Here are 7 crystals of two elements. We calculated their Young's modulus, density and mean nearest-neighbour distance with HSE06+D3(BJ), using the unnamed code. Don't count the mean atomic mass as a result. It comes from the formula alone.

\begin{tabular}{lrrrr}
\hline
crystal & Young's modulus (GPa) & mean atomic mass (u) & density (g/cm³) & mean nearest-neighbour distance (Å) \\
\hline
GaSe (R3m) & 59.05 & 74.3 & 5.24 & 2.4364 \\
NiO2 (P6\_3mc) & 134.25 & 30.2 & 5.19 & 1.8400 \\
Nb2O5 (C2/m) & 154.99 & 38.0 & 4.61 & 1.8398 \\
NiS2 (P6\_3mc) & 91.36 & 40.9 & 4.44 & 2.2247 \\
GaS (R3m) & 65.31 & 50.9 & 4.06 & 2.3159 \\
Ga2S5 (C2/m) & 46.40 & 42.8 & 3.50 & 2.2575 \\
V2O5 (P-1) & 78.33 & 26.0 & 3.37 & 1.6455 \\
\hline
\end{tabular}

Which crystal has the highest Young's modulus? That's Nb2O5, at 154.99 GPa. The lowest belongs to Ga2S5, at 46.40 GPa. The mean nearest-neighbour distance and the Young's modulus mostly pull in opposite directions. The crystals with the larger mean nearest-neighbour distance tend to have the lower Young's modulus. The trend isn't perfect. Compare NiO2 with V2O5. Mean nearest-neighbour distance: 1.8400 Å and 1.6455 Å. Young's modulus: 134.25 GPa and 78.33 GPa. So NiO2 has the larger mean nearest-neighbour distance, but its Young's modulus is higher. There are 3 crystals here that contain gallium. On average their Young's modulus is 56.92 GPa, against 114.73 GPa for the remaining ones.